Runs in FLEUR MaX-R8.1 with PBEsol gave the densities of states near the Fermi level of the 7 crystals that contain titanium listed in the table. The calculations started from structures already relaxed with PBE. Unlike the other columns, the mean atomic mass followed directly from the formula.

```json
[
  {"crystal": "TiPt3Si3Ge", "structure": "Pm", "mean atomic mass (u)": 98.75, "DOS within 0.2 eV of the Fermi level (states/eV per atom)": 0.56},
  {"crystal": "HfTiSi2", "structure": "Pmn2_1", "mean atomic mass (u)": 70.63, "DOS within 0.2 eV of the Fermi level (states/eV per atom)": 0.28},
  {"crystal": "TiWPC", "structure": "P-6m2", "mean atomic mass (u)": 68.67, "DOS within 0.2 eV of the Fermi level (states/eV per atom)": 0.41},
  {"crystal": "Hf2Ti3N5", "structure": "R-3m", "mean atomic mass (u)": 57.06, "DOS within 0.2 eV of the Fermi level (states/eV per atom)": 0.41},
  {"crystal": "Ti4TaC5", "structure": "R-3m", "mean atomic mass (u)": 43.25, "DOS within 0.2 eV of the Fermi level (states/eV per atom)": 0.23},
  {"crystal": "Ti3AlC", "structure": "Pm-3m", "mean atomic mass (u)": 36.52, "DOS within 0.2 eV of the Fermi level (states/eV per atom)": 0.60},
  {"crystal": "TiAl2", "structure": "Cmmm", "mean atomic mass (u)": 33.94, "DOS within 0.2 eV of the Fermi level (states/eV per atom)": 0.45}
]
```

Of the crystals in the table, Ti3AlC had the highest density of states near the Fermi level (0.60 states/eV per atom) and Ti4TaC5 the lowest density of states near the Fermi level (0.23 states/eV per atom). In this table, knowing the density of states near the Fermi level of a crystal said little about its mean atomic mass.